Table of mean nearest-neighbour distance and density for crystals that contain copper

Calculations with r2SCAN in VASP 6.6.1 were carried out for 14 crystals that contain copper, and the resulting mean nearest-neighbour distance and density are collected below. Mean atomic masses were determined from the formulae and are not outputs of the calculations.

```
crystal,mean atomic mass (u),mean nearest-neighbour distance (Å),density (g/cm³)
TiCu2O4 (spinel),34.14,1.913,5.400
GaCuAu2 (Heusler),131.80,2.714,14.229
Ti2TaNbCu2Ru2 (Pmmm),87.35,2.673,9.696
Cu4Mo (I4/m),70.03,2.490,9.351
Cu3BiS4 (I-42m),65.98,2.321,5.424
Cu4SiSnTe6 (Cm),97.21,2.569,5.902
LaCuPt4 (Cmmm),163.80,2.700,15.085
CuPtTe2 (P4/mmm),128.46,2.753,10.167
GaCdCuO3 (P3m1),48.95,2.100,7.294
SrCu2S2 (I4/mmm),55.77,2.541,5.186
Cu3Ir (Cmmm),95.71,2.483,12.565
Cu2HN (R3m),35.53,1.518,6.147
InCuPd2 (Heusler),97.80,2.711,10.587
Zn4In2CuAgSe8 (Amm2),80.90,2.477,5.493
```

The highest density in the table is found for LaCuPt4 (15.085 g/cm³), the lowest for SrCu2S2 (5.186 g/cm³). Crystals with a higher mean atomic mass tend to have a higher density as well, though not without exceptions. The tendency does not hold for Cu3BiS4 compared with Cu2HN. With mean atomic mass values of 65.98 u and 35.53 u, their densities are 5.424 g/cm³ and 6.147 g/cm³, so the density of Cu3BiS4 is lower. Despite the heavier atoms of Cu3BiS4, its density is lower than that of Cu2HN. The volume per atom is larger (20.2 Å³ against 9.6 Å³), and since density is mass over volume per atom, this accounts for the difference. A further exception is found for Cu4SiSnTe6 and Cu4Mo: Cu4SiSnTe6 has the higher mean atomic mass (97.21 u against 70.03 u), yet its density is lower (5.902 g/cm³ against 9.351 g/cm³). For Cu4SiSnTe6, heavier atoms are found than for Cu4Mo, yet a lower density. More room is taken up per atom in Cu4SiSnTe6, 27.4 Å³ against 12.4 Å³, which fully explains this because density is mean atomic mass over volume per atom.